### Computed density, shear modulus, bulk modulus and volume per atom of crystals of space group I-4

For 16 crystals of space group I-4 I computed density, shear modulus, bulk modulus and volume per atom at the PBEsol level in VASP. The table gives the values.

```
crystal,density (g/cm³),shear modulus (GPa),bulk modulus (GPa),volume per atom (Å³)
CaMgInAgSe4,4.371,9,45.36,28.63
SiPbS4,3.958,10,15.69,25.42
NaBeAgSnSe4,4.820,14,46.61,24.74
Cd4TeSeS2,5.383,16,53.55,27.78
AlGaCdTe4,5.396,17,30.17,31.63
In2CuAgTe4,6.053,17,47.45,31.26
BaMo2PbO8,5.931,23,69.11,15.50
SiGeO4,2.947,23,26.06,15.47
SrMo2PbO8,5.842,30,73.35,14.56
CaMo2PbO8,5.697,31,77.28,13.78
SrCaW2O8,6.308,31,75.97,13.68
Ga5Sb4As,5.547,32,51.65,27.26
BeSO4,2.452,33,31.70,11.86
MgCdGe2P4,3.825,33,71.20,22.02
MgGa2GeN4,5.267,94,174.47,11.52
Zr2SiGeO8,5.630,96,233.13,10.10
```

Crystals with a larger volume per atom mostly have a lower shear modulus. Ga5Sb4As and SiGeO4 are an exception. Ga5Sb4As has the larger volume per atom (27.26 Å³ against 15.47 Å³). Yet its shear modulus is higher, at 32 GPa against 23 GPa. For the series CaMo2PbO8 31 GPa, SrMo2PbO8 30 GPa, BaMo2PbO8 23 GPa, in which one element moves down its group, I find that the shear modulus decreases steadily. The mean shear modulus is 62 GPa for the 4 crystals that contain germanium and 22 GPa for those that do not. The largest value of shear modulus in this set, 96 GPa, is that of Zr2SiGeO8. The smallest, 9 GPa, is that of CaMgInAgSe4.